# Calculated volume per atom and density of crystals of the CsCl type

This table contains calculated volume per atom and density for 14 crystals of the CsCl type. Method: PBE+SOC. Program: unnamed code.

| crystal | volume per atom (Å³) | density (g/cm³) |
|---|---|---|
| KBr | 33.1 | 3.0 |
| CsBr | 42.2 | 4.2 |
| PbTe | 32.1 | 8.7 |
| OsSi | 13.0 | 14.0 |
| CaIn | 29.4 | 4.4 |
| CsI | 50.8 | 4.2 |
| ZnAu | 16.1 | 13.6 |
| ZrOs | 17.7 | 13.2 |
| RhSi | 13.2 | 8.3 |
| RbIr | 29.0 | 7.9 |
| RbBr | 36.9 | 3.7 |
| CuPd | 13.7 | 10.3 |
| SrCd | 33.3 | 5.0 |
| TlCl | 29.6 | 6.7 |

A larger volume per atom mostly goes with a lower density in this set. Against the trend, ZrOs, although its volume per atom (17.7 Å³) is larger than that of RhSi (13.2 Å³), has a density of 13.2 g/cm³, which is higher than the 8.3 g/cm³ of RhSi. That ZrOs is denser than RhSi despite a larger volume per atom is due to the mean atomic mass, which is 140.7 u in ZrOs and 65.5 u in RhSi. For OsSi and RhSi, the volume per atom is 13.0 Å³ and 13.2 Å³ respectively, nearly the same, whereas the density is 14.0 g/cm³ and 8.3 g/cm³.